Calculated density and volume per atom for elemental crystals

Using VASP 6.6.1 with r2SCAN+rVV10, we computed the density and volume per atom of 6 elemental crystals. The table summarizes the results.

| crystal | structure | density (g/cm³) | volume per atom (Å³) |
|---|---|---|---|
| Rh | bcc | 12.18 | 14.03 |
| Ir | bcc | 21.66 | 14.74 |
| Si | P6/mmm | 3.15 | 14.82 |
| Ti | P6/mmm | 4.69 | 16.94 |
| Ti | fcc | 4.59 | 17.30 |
| Ca | Pm-3m | 1.59 | 41.85 |

- On the whole, entries whose density is higher show a smaller volume per atom.
- Despite a density of 21.66 g/cm³, higher than the 12.18 g/cm³ of Rh, Ir has a volume per atom of 14.74 Å³, which is larger than the 14.03 Å³ of Rh.
- Although the atoms of Ir take up more room than those of Rh, Ir is denser, because its mean atomic mass is higher: 192.22 u against 102.91 u.
- The highest density in the table belongs to Ir (21.66 g/cm³), the lowest to Ca (1.59 g/cm³).